# Formation energy, density and volume per atom of crystals that contain bromine

In the table, 15 crystals that contain bromine are given with their formation energy, density and volume per atom, which were obtained from PET-OMAD-S calculations in UPET.

| crystal | formation energy (eV/atom) | density (g/cm³) | volume per atom (Å³) |
|---|---|---|---|
| Ag3SBr (R3) | -0.162 | 6.829 | 21.181 |
| Sr2LiCBr (P4/mmm) | -0.388 | 3.801 | 23.946 |
| Mg2SnPBr3 (P4/mmm) | -0.910 | 4.175 | 24.888 |
| Cs2PbI5Br (I4mm) | -1.029 | 5.162 | 42.444 |
| Cs2Au2Br3Cl3 (Fmm2) | -1.050 | 5.398 | 30.940 |
| Cs2AgBiI4Br2 (I4/mmm) | -1.076 | 5.206 | 39.877 |
| CsRbSnI3Br3 (C2) | -1.203 | 4.578 | 38.588 |
| Cs2Ge2BrCl5 (Cmmm) | -1.365 | 3.820 | 29.051 |
| Cs3RbPb4Br12 (Im-3m) | -1.374 | 4.663 | 40.455 |
| K4HBr3 (Pm-3m) | -1.404 | 2.466 | 33.431 |
| Cs2CdPbBr3Cl3 (R3m) | -1.458 | 4.554 | 33.968 |
| SrCa3Br2N2 (Pm) | -1.518 | 3.947 | 20.808 |
| Li4Br3Cl (Pm-3m) | -1.703 | 3.307 | 19.011 |
| Ca6As2Br3Cl3 (P4mm) | -1.964 | 3.176 | 27.497 |
| Sr2IBr2Cl (P3m1) | -2.024 | 3.033 | 45.383 |

For Sr2IBr2Cl, a volume per atom of 45.383 Å³ is calculated, which is the largest in the table. The smallest volume per atom is that of Li4Br3Cl, 19.011 Å³. When the density and the volume per atom are compared across the table, no consistent relation is found. Densities follow from two quantities: the mean atomic mass in u and the volume per atom in Å³. The first is divided by the second, and the quotient times 1.6605 is the density in g/cm³. Not all of these crystals are necessarily possible to make. Calculations of this kind cannot show this, and some of the crystals exist only on paper.